Crystals that contain calcium: minimum direct gaps

The minimum direct gaps given here for 7 crystals that contain calcium were obtained by calculation, using LDA as implemented in PySCF 2.15.1. The calculations use structures that had first been relaxed with PBE. The mean atomic mass needs no calculation. It is given by the formula of each crystal.

| crystal | structure | mean atomic mass (u) | minimum direct gap (eV) |
|---|---|---|---|
| SrCaSn2O6 | P4/mmm | 46.11 | 1.6 |
| CaSe | rock salt | 59.52 | 2.9 |
| SrCaTi2O6 | P4/mmm | 31.94 | 2.0 |
| Ba2CaWO6 | I4/m | 59.46 | 3.1 |
| Ba2CaTeO6 | I4/m | 53.83 | 2.7 |
| CaHfO3 | cubic perovskite | 53.31 | 3.9 |
| SrCaZr2O6 | P4/mmm | 40.61 | 3.5 |

The largest minimum direct gap in the table belongs to CaHfO3, at 3.9 eV. The smallest belongs to SrCaSn2O6, at 1.6 eV. Comparing the mean atomic mass with the minimum direct gap across the table, no clear pattern appears. Although Ba2CaTeO6 and CaHfO3 are almost equal in mean atomic mass (53.83 u against 53.31 u), the minimum direct gap of Ba2CaTeO6 is 2.7 eV and that of CaHfO3 is 3.9 eV. If the table is split into the 3 crystals that contain strontium and the rest, the mean minimum direct gap is 2.4 eV for the first group and 3.1 eV for the second.